Crystals that contain silicon: band gap and effective electron mass

For 9 crystals that contain silicon, I calculated band gap and effective electron mass with LDA in GPAW 26.7.0, and the table collects them. Before these runs, all structures were relaxed with r2SCAN. The column for mean atomic mass doesn't depend on the calculations at all, only on the formula.

| crystal | structure | band gap (eV) | electron mass (mₑ) | mean atomic mass (u) |
|---|---|---|---|---|
| VCoSi | half-Heusler | 0.52 | 0.33 | 46 |
| ZrSi4C5 | P3m1 | 0.99 | 0.68 | 26 |
| ZnCuAgSiS4 | I-4 | 0.99 | 0.18 | 49 |
| MgSiAs2 | I-42d | 1.19 | 0.34 | 51 |
| MgCdSi2P4 | I-4 | 1.42 | 0.42 | 40 |
| CdSi2SnO6 | C2/c | 2.89 | 1.69 | 38 |
| Si2GeO6 | C222 | 4.66 | 0.54 | 25 |
| Li2SiO3 | Cmc2_1 | 5.27 | 0.57 | 15 |
| SiO2 | P6_422 | 5.47 | 0.53 | 20 |

Crystals with a higher mean atomic mass mostly have a smaller effective electron mass, though not in every case. An exception shows up with CdSi2SnO6, whose mean atomic mass of 38 u is higher than that of SiO2 (20 u). Its effective electron mass, 1.69 mₑ, is nonetheless larger than the 0.53 mₑ of SiO2.

CdSi2SnO6 has the largest effective electron mass here (1.69 mₑ), and ZnCuAgSiS4 the smallest (0.18 mₑ). For the 4 entries that contain oxygen, the mean effective electron mass comes to 0.83 mₑ. The remaining crystals average 0.39 mₑ. With LDA, calculated band gaps usually come out below the measured ones. Calculations like these do not show whether all of these crystals can actually be made, and some exist only on paper.